The table below gives distance to the site's neighbours and change in volume per atom for 7 point defects in crystals that contain calcium, all calculated with SevenNet-l3i5 using SevenNet.

```
crystal	crystal structure	defect	mean distance to neighbours (Å)	change in volume (%)
CaNiH3	cubic perovskite	Ti-doped, cell of 35 atoms	2.275	-3.1
Ca4Te3Se	Pm-3m	12.5% Bi	3.207	1.2
CaTe	rock salt	S-doped, cell of 32 atoms	3.029	-1.9
CaCuO2	P4/mmm	Cl-doped, cell of 32 atoms	2.162	4.3
CaF2	I4/mmm	12.5% O, −2% biaxial strain in the (001) plane	2.402	1.9
CaLiP	P-62m	In-doped, cell of 27 atoms	3.062	1.9
CaScPt4	F-43m	Na-doped, cell of 24 atoms	3.109	-0.2
```

Change in volume per atom ranges from -3.1 % for Ti-doped CaNiH3 up to 4.3 % for Cl-doped CaCuO2. Knowing the change in volume per atom of a crystal here tells you little about its distance to the site's neighbours.